All of the numbers in the following table come from calculations with LDA, run in CP2K. They give the mean nearest-neighbour distance and degree of spin polarisation near the Fermi level of 6 elemental crystals.

```
crystal  structure  mean nearest-neighbour distance (Å)  degree of spin polarisation (%)
Fe             bcc                               2.3976                            45.49
Co             hcp                               2.4204                            62.52
Co             fcc                               2.4334                            73.54
Ni             fcc                               2.4241                            79.55
Co             bcc                               2.3761                            80.69
Ni             hcp                               2.4228                            82.93
```

Of all the crystals listed, Ni (hcp) has the highest degree of spin polarisation near the Fermi level (82.93 %) and Fe the lowest (45.49 %). It is worth checking whether the degree of spin polarisation near the Fermi level and the mean nearest-neighbour distance are related, but in this table there is no clear connection between them.